### Crystals of space group P1 that contain selenium: mean nearest-neighbour distance, band gap and density from calculation

We calculated the mean nearest-neighbour distance, band gap and density of 7 crystals of space group P1 that contain selenium using r2SCAN as implemented in the unnamed code. The table below collects the values.

| crystal | mean nearest-neighbour distance (Å) | band gap (eV) | density (g/cm³) |
|---|---|---|---|
| Li2AlInSeS3 | 2.3494 | 3.2 | 3.11 |
| Si2Sn2Se7S | 2.2906 | 2.0 | 4.18 |
| GaAg2BSeS3 | 2.1540 | 1.9 | 5.03 |
| ZnCu2GeTe2Se2 | 2.4548 | 0.2 | 5.77 |
| ZnAg2GeTe2Se2 | 2.5253 | 0.5 | 5.77 |
| GaAg2BTe3Se | 2.3634 | 1.1 | 6.05 |
| ZnAu2GeTe2Se2 | 2.4709 | 1.4 | 7.12 |

No crystal in the table exceeded the density of ZnAu2GeTe2Se2, which came to 7.12 g/cm³, and none fell below the 3.11 g/cm³ of Li2AlInSeS3. Where the band gap was larger, the density was usually lower. The tendency did not hold for ZnAu2GeTe2Se2 and ZnCu2GeTe2Se2. Although ZnAu2GeTe2Se2 had the larger band gap, 1.4 eV against 0.2 eV, its density was higher (7.12 g/cm³ against 5.77 g/cm³).